In the table that follows, 8 films with (100) faces that contain silicon are listed together with their mean nearest-neighbour distance, work function, surface energy and density of states near the Fermi level, as calculated with PBEsol in GPAW.

<table>
<tr><th>crystal</th><th>crystal structure</th><th>film</th><th>mean nearest-neighbour distance (Å)</th><th>work function (eV)</th><th>surface energy (J/m²)</th><th>DOS within 0.2 eV of the Fermi level (states/eV per atom)</th></tr>
<tr><td>WMoSi4(100)</td><td>Cmmm</td><td>9.1 Å</td><td>2.53</td><td>4.36</td><td>2.477</td><td>0.46</td></tr>
<tr><td>NbSiAs(100)</td><td>P4/nmm</td><td>8.7 Å</td><td>2.56</td><td>4.60</td><td>2.102</td><td>0.49</td></tr>
<tr><td>W3Si4Ge2(100)</td><td>Fmm2</td><td>4.6 Å</td><td>2.54</td><td>4.77</td><td>2.190</td><td>0.64</td></tr>
<tr><td>ZrTiSi2(100)</td><td>Pmn2_1</td><td>3.7 Å</td><td>2.51</td><td>4.08</td><td>2.132</td><td>0.73</td></tr>
<tr><td>Hf2GaSi(100)</td><td>Pmn2_1</td><td>5.6 Å</td><td>2.61</td><td>4.24</td><td>2.146</td><td>0.75</td></tr>
<tr><td>CoWSi(100)</td><td>Pnma</td><td>12.0 Å</td><td>2.33</td><td>4.90</td><td>3.559</td><td>0.85</td></tr>
<tr><td>YMnSi(100)</td><td>P4/nmm</td><td>7.7 Å</td><td>2.48</td><td>3.47</td><td>1.787</td><td>0.96</td></tr>
<tr><td>CeCu2Si2(100)</td><td>I4/mmm</td><td>8.1 Å</td><td>2.48</td><td>3.97</td><td>1.857</td><td>2.37</td></tr>
</table>

At one end of the range lies CoWSi(100), with a surface energy of 3.559 J/m², and at the other end lies YMnSi(100), with a surface energy of 1.787 J/m². As a rule, though not without exceptions, the crystals with the higher surface energies are also those with the larger work functions.

An exception is provided by Hf2GaSi(100) and NbSiAs(100). The surface energy is higher for Hf2GaSi(100), at 2.146 J/m² compared with 2.102 J/m², yet the work function of Hf2GaSi(100) is smaller, at 4.24 eV compared with 4.60 eV. Of the crystals listed, 3 contain tungsten. Their mean surface energy is 2.742 J/m², against 2.005 J/m² for the others.